### Density, formation energy and band gap of crystals of space group C2

The density, formation energy and band gap of 14 crystals of space group C2 are shown below. They were computed with VASP at the r2SCAN level.

```
crystal         density (g/cm³)  formation energy (eV/atom)  band gap (eV)
TaAl2W3Mo2               13.007                       -0.18           0.00
Pd7PtMo4                 12.297                       -0.13           0.00
Cu4AuSn                  11.068                        0.01           0.00
CoRu4Mo3                 10.912                        0.14           0.00
ZrHf5S2                  10.480                       -0.72           0.00
GaInCu2W4O16              8.025                       -2.02           0.85
Nb4AsN3                   8.008                       -0.82           0.00
LuYSc2Ta4O16              7.964                       -3.51           4.30
Ni4WMo3Se16               7.086                       -0.29           0.00
Al2GaIn4B3Sb10            5.502                        0.07           0.26
Ga2In3As5                 5.474                       -0.41           0.35
AlGaIn2BSb5               5.434                       -0.03           0.22
Ga2In3P5                  4.539                       -0.42           1.45
CaAlInTe2S2               3.809                       -1.13           2.76
```

The density of TaAl2W3Mo2 is 13.007 g/cm³. This is the highest value in the table. The density of CaAlInTe2S2 is the lowest, at 3.809 g/cm³. Most crystals with a larger band gap show a lower density. Compare LuYSc2Ta4O16 and AlGaIn2BSb5. The band gap is 4.30 eV for LuYSc2Ta4O16 and 0.22 eV for AlGaIn2BSb5. The density is 7.964 g/cm³ for LuYSc2Ta4O16 and 5.434 g/cm³ for AlGaIn2BSb5. So LuYSc2Ta4O16 has the larger band gap but the higher density. The table holds 6 crystals that contain indium. The mean density is 5.464 g/cm³ for these and 10.103 g/cm³ for the rest.